### Point defects in crystals that contain lead, calculated change in volume per atom and distance to the site's neighbours

Below are the change in volume per atom and distance to the site's neighbours of 6 point defects in crystals that contain lead, as calculated using r2SCAN+rVV10+SOC in the unnamed plane-wave code.

| crystal | crystal structure | defect | change in volume (%) | mean distance to neighbours (Å) |
|---|---|---|---|---|
| GePb3TeSe3 | Cm | 8.33% Cl | 0.01 | 3.1907 |
| Sn3Pb3Se5S | P3m1 | In-doped, cell of 48 atoms | -0.25 | 2.9886 |
| Pb2SeS | R-3m | Bi-doped, cell of 28 atoms | 0.05 | 2.9601 |
| PbS | rock salt | Sc-doped, cell of 54 atoms | -1.04 | 2.6620 |
| PbO | P6_3mc | Sb-doped, cell of 32 atoms | -1.23 | 2.0704 |
| PbO2 | Pa-3 | 6.25% Ge | -2.50 | 1.9359 |

For change in volume per atom, the extremes are Bi-doped Pb2SeS at 0.05 % and PbO2 with 6.25% Ge at -2.50 %, the former being the largest and the latter the smallest in the table. On the whole, crystals with a larger distance to the site's neighbours also have a larger change in volume per atom. Compare GePb3TeSe3 with 8.33% Cl with Bi-doped Pb2SeS: distance to the site's neighbours 3.1907 Å against 2.9601 Å, change in volume per atom 0.01 % against 0.05 %. Here the larger distance to the site's neighbours comes with a smaller change in volume per atom, contrary to the tendency.